The table lists the lattice parameter a and formation energy of 6 crystals of space group Fd-3m that contain oxygen, calculated with PBE in SIESTA 5.4.2.

```
crystal     a (Å)  formation energy (eV/atom)
SnO2       9.0098                       -0.94
Ga2Ge2O7   9.6443                       -1.54
In2Ge2O7   9.9557                       -1.63
Sc2Sn2O7  10.2658                       -2.34
Lu2Ge2O7   9.9936                       -2.63
Y2Ge2O7   10.0795                       -2.67
```

A higher formation energy tends to go with a smaller lattice parameter a. Against this, Sc2Sn2O7 has a higher formation energy than Lu2Ge2O7 (-2.34 eV/atom against -2.63 eV/atom) but a larger lattice parameter a (10.2658 Å against 9.9936 Å). The lattice parameter a ranges from 9.0098 Å for SnO2 to 10.2658 Å for Sc2Sn2O7.